### Minimum direct gap and maximum zone-centre phonon frequency without LO shift in crystals that contain sodium

I ran r2SCAN calculations in GPAW on 8 crystals that contain sodium to get their minimum direct gap and maximum zone-centre phonon frequency without LO shift. The table gives the results.

| crystal | structure | minimum direct gap (eV) | max. phonon at Γ, no LO shift (cm⁻¹) |
|---|---|---|---|
| NaLi2P | Heusler | 3.00 | 350 |
| KNaHI | P4mm | 4.27 | 767 |
| KNaSe | P4/nmm | 2.67 | 195 |
| NaZnAs | P4/nmm | 0.92 | 228 |
| NaGaS2 | I4/mcm | 3.16 | 408 |
| CsNa2P | Heusler | 1.54 | 135 |
| CsNaHI | P4mm | 3.79 | 774 |
| NaAlH4 | I4_1/a | 5.34 | 1825 |

On the whole, the minimum direct gap is larger where the maximum zone-centre phonon frequency without LO shift is higher. Compare NaZnAs with KNaSe: the first has the higher maximum zone-centre phonon frequency without LO shift (228 cm⁻¹ against 195 cm⁻¹) and still the smaller minimum direct gap (0.92 eV against 2.67 eV). Of all entries, NaAlH4 comes out with the highest maximum zone-centre phonon frequency without LO shift (1825 cm⁻¹), while CsNa2P has the lowest (135 cm⁻¹).